# A table of maximum atomic spin moment, maximum shift of a host atom and gap between filled and empty levels for point defects in crystals that contain scandium

Here we look at 15 point defects in crystals that contain scandium. For each one, the maximum atomic spin moment, maximum shift of a host atom and gap between filled and empty levels were calculated with PBEsol, using the unnamed code.

\begin{tabular}{lrrrrr}
\hline
crystal & crystal structure & defect & max. spin moment of an atom (μB) & max. shift of a host atom (Å) & gap between filled and empty levels (eV) \\
\hline
YSc2InO6 & R3 & Sc interstitial, cell of 41 atoms & 0.13 & 1.760 & 0.27 \\
Y2Sc4O9 & R3 & Sc vacancy (5-fold site), cell of 59 atoms & 0.34 & 1.361 & 0.09 \\
BaSc2Se4O12 & P-1 & Sc interstitial, cell of 39 atoms & 0.16 & 1.123 & 0.14 \\
ScInSi2O7 & C2 & In interstitial, cell of 34 atoms & 0.07 & 0.725 & 0.17 \\
Sc2Ga5InN8 & P-42m & N interstitial, cell of 33 atoms & 0.19 & 0.721 & 0.62 \\
Sc4AlInN6 & C2/m & F interstitial, cell of 49 atoms & 0.42 & 0.577 & 0.16 \\
ScInN2 & Cm & N interstitial, cell of 37 atoms & 0.17 & 0.470 & 0.29 \\
ScGaCu2O4 & P-3m1 & Ga vacancy, cell of 31 atoms & 0.21 & 0.223 & 0.00 \\
ScAlO3 & R3c & Sc vacancy, cell of 39 atoms & 0.38 & 0.211 & 0.00 \\
Sc3AlO6 & R3 & F interstitial, cell of 41 atoms & 0.14 & 0.208 & 0.00 \\
ScGa2InO6 & R3 & In vacancy, cell of 39 atoms & 0.39 & 0.178 & 0.00 \\
ScFeO3 & R32 & O vacancy (next to 2 Fe and 2 Sc), cell of 39 atoms & 3.45 & 0.153 & 0.04 \\
ScNbGe2O8 & I-4 & Ge vacancy (site 1 of 2), cell of 23 atoms & 0.59 & 0.124 & 0.05 \\
ScInCdO4 & R3m & Cd vacancy, cell of 48 atoms & 0.28 & 0.100 & 0.00 \\
Sc2MnSe4 & spinel & Sc vacancy, cell of 27 atoms & 3.87 & 0.088 & 0.00 \\
\hline
\end{tabular}

The largest maximum atomic spin moment in this table is that of the Sc vacancy in Sc2MnSe4, 3.87 μB, while the smallest is that of the In interstitial in ScInSi2O7, 0.07 μB. Broadly speaking, where the maximum shift of a host atom is larger, the maximum atomic spin moment is smaller. Compare the Sc vacancy in Y2Sc4O9 with the F interstitial in Sc3AlO6. Although the Sc vacancy in Y2Sc4O9 has the larger maximum shift of a host atom of the two (1.361 Å and 0.208 Å), its maximum atomic spin moment of 0.34 μB is larger than the 0.14 μB of the F interstitial in Sc3AlO6.